The table below lists the band gap, ionisation energy and surface energy of 6 films with (11-20) faces, all calculated with HSE06 in the unnamed plane-wave code.

| crystal | crystal structure | film | band gap (eV) | ionisation energy (eV) | surface energy (J/m²) |
|---|---|---|---|---|---|
| Y2ZnNiO6(11-20) | R-3 | 5.4 Å | 2.00 | 7.3 | 1.08 |
| Hf2CN4(11-20) | P-3m1 | 7.0 Å | 3.11 | 5.7 | 1.38 |
| ZnAlPS(11-20) | R3m | 17.2 Å | 2.68 | 6.3 | 0.73 |
| CsIBr2(11-20) | R-3m | 9.6 Å | 2.83 | 6.6 | 0.05 |
| CaCu2S2(11-20) | P-3m1 | 7.7 Å | 2.24 | 4.6 | 0.60 |
| RbGaSbH(11-20) | P3m1 | 8.7 Å | 2.03 | 4.4 | 0.36 |

The surface energy is highest for Hf2CN4(11-20) (1.38 J/m²) and lowest for CsIBr2(11-20) (0.05 J/m²). There is no obvious tendency connecting ionisation energy and surface energy in this table, so one cannot be used to guess the other.